For 8 point defects in crystals that contain palladium, the table gives the maximum atomic spin moment and density of states near the Fermi level. These are calculated values, obtained with WC in FLEUR. We did not relax the structures with the same method: that step had already been done with PBEsol.

```
crystal,crystal structure,defect,max. spin moment of an atom (μB),DOS within 0.4 eV of the Fermi level (states/eV per atom)
LiMnPd2,Heusler,"Li vacancy, cell of 31 atoms",3.8,0.339
TiZnPd2,P4/mmm,25% Mn,3.9,0.685
FeCoNiPd,Pmmm,25% Cu,2.9,0.772
Fe2NiPd,P4/mmm,12.5% Co,2.8,0.807
Fe3Pd3Pt2,P-4m2,25% Zn,3.0,0.872
Co2Pd,I4/mmm,20% Cu,1.7,0.986
FePd3,Cu3Au type,"Au-doped, cell of 32 atoms",3.3,1.027
Ni2Pd,Immm,25% Pt,0.8,1.474
```

As a rule of thumb, a larger maximum atomic spin moment goes with a lower density of states near the Fermi level in this table, with some exceptions. Au-doped FePd3 and Fe2NiPd with 12.5% Co go against the tendency. Although the maximum atomic spin moment of Au-doped FePd3 is larger (3.3 μB versus 2.8 μB), its density of states near the Fermi level is higher than that of Fe2NiPd with 12.5% Co (1.027 states/eV per atom versus 0.807 states/eV per atom). The mean maximum atomic spin moment is 2.2 μB for the 3 crystals that contain nickel and 3.1 μB for all the others.